We calculate the formation energy, mean nearest-neighbour distance and band gap of 6 crystals of three elements. We use LAK and run the calculations in VASP. The table below shows the results. The formula fixes the mean atomic mass. The calculations do not produce it.

| crystal | structure | formation energy (eV/atom) | mean atomic mass (u) | mean nearest-neighbour distance (Å) | band gap (eV) |
|---|---|---|---|---|---|
| Ga3AlN4 | Cm | -0.920 | 36.52 | 1.931 | 3.11 |
| Al5As4P | I-4m2 | -0.615 | 46.56 | 2.455 | 2.18 |
| Al5BSb6 | P3m1 | -0.032 | 73.02 | 2.612 | 0.00 |
| Nb6AlSn | Pm-3 | -0.223 | 87.89 | 2.675 | 0.00 |
| ZrTaC2 | P4/mmm | -0.823 | 74.05 | 2.298 | 0.00 |
| TiTaSi4 | Amm2 | -0.295 | 56.86 | 2.510 | 0.00 |

Nb6AlSn has the largest mean nearest-neighbour distance in the table, at 2.675 Å. Ga3AlN4 has the smallest, at 1.931 Å. The table shows a trend. The mean nearest-neighbour distance is usually larger in crystals whose formation energy is higher. Nb6AlSn has a formation energy of -0.223 eV/atom and a mean nearest-neighbour distance of 2.675 Å. Al5BSb6 has a higher formation energy, -0.032 eV/atom. Its mean nearest-neighbour distance, 2.612 Å, is nonetheless smaller. This pair goes against the trend.